The table lists 10 crystals that contain silver together with their formation energy, effective electron mass and minimum direct gap. All values were calculated with PBEsol in VASP.

| crystal | formation energy (eV/atom) | electron mass (mₑ) | minimum direct gap (eV) |
|---|---|---|---|
| KAl2AgF8 (Cmmm) | -2.993 | 0.665 | 3.22 |
| Na3Ag2Cl5 (Immm) | -1.269 | 0.347 | 1.97 |
| AlAgS2 (I-42d) | -0.762 | 0.208 | 1.83 |
| NaAg3I4 (P-43m) | -0.590 | 0.206 | 1.69 |
| Na3AgO2 (R-3m) | -0.870 | 0.762 | 1.57 |
| LiAl4Ag3O8 (C2) | -2.116 | 0.434 | 1.40 |
| ScAgTeS (I2_12_12_1) | -0.832 | 0.663 | 1.32 |
| InAg7S4 (C2/m) | -0.012 | 0.184 | 0.98 |
| MgAg2SiTe4 (I-4) | -0.225 | 0.101 | 0.82 |
| CsRbInAgCl6 (F-43m) | -1.417 | 0.260 | 0.78 |

For InAg7S4 the formation energy is -0.012 eV/atom, the highest value in the table. For KAl2AgF8 it is -2.993 eV/atom, the lowest value. Next we compare the formation energy with the effective electron mass. Crystals with a higher formation energy mostly have a smaller effective electron mass. An example against the trend is Na3AgO2 compared with LiAl4Ag3O8. With -0.870 eV/atom against -2.116 eV/atom, Na3AgO2 has the higher formation energy. Its effective electron mass, however, is larger: 0.762 mₑ against 0.434 mₑ. Of the crystals in the table, 3 contain aluminium. Their average formation energy is -1.957 eV/atom. For the remaining crystals the average is -0.745 eV/atom.

We should keep one limit in mind. The calculations say nothing about whether each crystal can be made. Some are purely theoretical.